**Table of surface energy, electron affinity, ionisation energy and minimum direct gap for films that contain oxygen**

This table collects our PBE results for the surface energy, electron affinity, ionisation energy and minimum direct gap of 9 films that contain oxygen. We run all calculations in CP2K 2026.2.

```
crystal	crystal structure	film	surface energy (J/m²)	electron affinity (eV)	ionisation energy (eV)	minimum direct gap (eV)
In2O3(0001)	R-3c	7.4 Å	1.03	5.2	6.71	1.5
Ge2N2O(010)	Cmc2_1	8.8 Å	1.45	4.9	6.52	1.6
AlInCdO4(11-20)	R3m	5.0 Å	0.92	4.8	5.58	0.9
MgZn2O3(010)	Imm2	14.7 Å	0.94	4.6	6.17	1.6
Ti2N2O(010)	Cc	7.7 Å	1.10	4.6	6.32	1.8
SiGeN2O(010)	Cc	5.7 Å	1.70	4.5	6.43	2.0
Cu2O(111)	Pn-3m	10.0 Å	0.74	4.4	4.90	0.5
LaBO3(010)	P2_1/m	5.1 Å	0.98	2.7	6.47	3.8
LaLuO3(010)	P2_1/m	3.8 Å	0.85	1.5	4.38	3.2
```

Sorting the rows by surface energy shows that the ionisation energy mostly grows along with it, so a higher surface energy tends to mean a higher ionisation energy. The tendency does not hold for SiGeN2O(010) and In2O3(0001). Although SiGeN2O(010) has the higher surface energy of the two, 1.70 J/m² against 1.03 J/m², its ionisation energy of 6.43 eV is lower than the 6.71 eV of In2O3(0001). The 3 crystals that contain nitrogen have a mean ionisation energy of 6.42 eV, the others one of 5.70 eV.